### Films that contain palladium: calculated net spin moment per atom and density of states near the Fermi level

For this numerical experiment the net spin moment per atom and density of states near the Fermi level of 15 films that contain palladium were calculated with PBEsol, using VASP, and the results are collected in the following table.

| crystal | crystal structure | film | net moment per atom (μB) | DOS within 0.2 eV of the Fermi level (states/eV per atom) |
|---|---|---|---|---|
| Mn2FeCuPd2Si2(110) | – | 8 Å, Cu at the surface | 1.137 | 0.499 |
| Co3PdPt2O6(010) | C2/m | 8.4 Å | 0.139 | 0.517 |
| Fe2Pd3Te5(11-20) | – | 10 Å, Fe at the surface | 0.346 | 0.780 |
| Fe3NiPd(001) | – | 13 Å, Pd at the surface | 1.805 | 0.802 |
| MnFeNiPd(110) | Pmm2 | 8.5 Å | 1.944 | 0.834 |
| Mn2Co4Pd3(001) | – | 12 Å, Mn at the surface | 1.776 | 0.909 |
| Co2Pd(100) | Immm | 6.5 Å | 1.367 | 1.065 |
| Co3Pd2(001) | C2/m | 12.3 Å | 1.226 | 1.098 |
| Co3Ag2Pd(11-20) | – | 8 Å, Pd at the surface | 0.931 | 1.121 |
| Co3CuPd(001) | – | 8 Å, Cu at the surface | 1.115 | 1.144 |
| CoPd(11-20) | R-3m | 6.6 Å | 1.109 | 1.270 |
| Ta5V3Pd(100) | – | 10 Å, V at the surface | 0.449 | 1.296 |
| Co4PdIr(110) | – | 7 Å, Ir at the surface | 1.375 | 1.296 |
| FeNiPd(010) | Imm2 | 3.5 Å | 1.419 | 1.321 |
| CoNiPd2(110) | Pmm2 | 6.4 Å | 0.850 | 1.338 |

At the upper end of the density of states near the Fermi level values stands CoNiPd2(110) with 1.338 states/eV per atom, and at the lower end stands Mn2FeCuPd2Si2(110) with 0.499 states/eV per atom. Sorting the crystals by density of states near the Fermi level does not bring their net spin moment per atom into any recognizable order.

Splitting the table into the 3 crystals that contain manganese and the rest, we obtain mean density of states near the Fermi level values of 0.747 states/eV per atom and 1.087 states/eV per atom, respectively. A close match in density of states near the Fermi level between Ta5V3Pd(100) and FeNiPd(010), 1.296 states/eV per atom compared with 1.321 states/eV per atom, does not carry over to the net spin moment per atom, which is 0.449 μB for the former and 1.419 μB for the latter.